### Formation energy, minimum optical phonon frequency and elastic constant C33 across crystals of space group P4/nmm

This table gathers the formation energy, minimum optical phonon frequency and elastic constant C33 of 11 crystals of space group P4/nmm, all computed at the PBEsol level with VASP 6.6.1.

```
crystal  formation energy (eV/atom)  min. optical phonon at Γ (cm⁻¹)  C33 (GPa)
WS3                           -0.06                              -91       9.75
ZrCuPb2                       -0.07                               30     133.16
TiCd                          -0.09                               65     136.01
TaMo                          -0.13                              134     375.27
MgTlBi                        -0.17                               33      44.12
ZrNiGe2                       -0.66                               99     192.24
ZrTiSi                        -0.84                              144     299.34
HfTaC2                        -0.86                              112     683.96
HfTiC2                        -0.92                              127     550.09
RbLiO                         -1.43                               63       3.87
LaTeF                         -2.73                               72      98.61
```

The highest elastic constant C33 in the table belongs to HfTaC2 (683.96 GPa), the lowest to RbLiO (3.87 GPa). There is a general tendency for the elastic constant C33 to be higher where the minimum optical phonon frequency is higher. One departure from the rule concerns ZrTiSi and HfTaC2. Although ZrTiSi has the higher minimum optical phonon frequency (144 cm⁻¹, compared with 112 cm⁻¹), its elastic constant C33 of 299.34 GPa is lower than the 683.96 GPa of HfTaC2. In the table of phonon frequencies, a negative value stands for an imaginary frequency. Its presence means that the structure is not stable in this form.